# Calculated surface energy and work function of films that contain copper

All entries in the table below, the surface energy and work function of 9 films that contain copper, are results of calculations with PBE performed in Quantum ESPRESSO.

```
crystal,crystal structure,film,surface energy (J/m²),work function (eV)
Al2CuAg(11-20),R3m,8.6 Å,1.0,4.08
SrCu2Sb2(100),P4/nmm,4.6 Å,0.5,3.88
NiCu2(110),C2/m,4.9 Å,1.8,4.57
ScCu(110),CsCl type,4.6 Å,1.2,3.47
NiCu4(001),C2/m,16.3 Å,1.6,4.42
Cu2Pd5(100),C2/m,10.9 Å,1.5,4.91
Ni2CuSn(001),Cmcm,4.3 Å,1.1,4.52
In8CuAu(010),C222,12.2 Å,0.4,3.95
TiCu(100),P4/nmm,7.8 Å,2.0,3.56
```

Of the crystals in the table, Cu2Pd5(100) has the largest work function, at 4.91 eV, and ScCu(110) the smallest, at 3.47 eV. The surface energy does not follow the work function in any recognisable way across this set.